**Values of mean nearest-neighbour distance and formation energy in crystals that contain selenium**

The 7 crystals that contain selenium in the table below were calculated with PBE+D3 in CP2K, and for each we give the mean nearest-neighbour distance and formation energy.

```
crystal     structure  mean nearest-neighbour distance (Å)  formation energy (eV/atom)
BiSb3Te5Se         Cm                                3.038                      −0.190
BiSbTe2Se        C2/m                                3.025                      −0.241
LiGaSeS            Cm                                2.307                      −0.960
As2Se3           R-3m                                2.676                      −0.139
GaHgTeSe        P-6m2                                2.593                      −0.166
BaSe2            C2/c                                2.724                      −1.405
GaInSe2         P-6m2                                2.569                      −0.568
```

The formation energy and the mean nearest-neighbour distance vary largely independently of each other across the table. The mean formation energy is −0.199 eV/atom among the 3 entries that contain tellurium and −0.768 eV/atom among those that do not.